The band gap and ionisation energy of 13 sheets that contain cadmium are tabulated below. I obtained them from calculations with PBE+D3(BJ), carried out in GPAW.

```
crystal                      form  band gap (eV)  ionisation energy (eV)
Cd2I3Cl              single layer           2.25                     6.3
CdF2                 single layer           3.84                     8.8
ZnCdCl4                  3 layers           3.84                     7.8
CdCl2     turned 180°, Cl over Cd           3.77                     8.0
CdI2        turned 180°, I over I           2.33                     6.3
HfCdCl6              single layer           3.70                     8.0
CdBr2                    3 layers           2.97                     7.2
ZnCd2Cl6             single layer           4.04                     7.9
TiCdCl6                  2 layers           1.98                     7.8
Sc2CdSe4             single layer           1.30                     5.4
Cd2AsI               single layer           0.29                     4.2
CdGeI4                   3 layers           1.88                     5.8
MgCdCl4                  3 layers           4.01                     7.9
```

The data show a positive link between band gap and ionisation energy, although some crystals may not follow it. An example against the trend: ZnCdCl4 has a larger band gap than HfCdCl6, 3.84 eV compared with 3.70 eV, and still a lower ionisation energy, 7.8 eV compared with 8.0 eV. Mean band gap: 1.69 eV for the 4 crystals that contain iodine, 3.27 eV for the others. The band gap ranges from 0.29 eV for Cd2AsI to 4.04 eV for ZnCd2Cl6.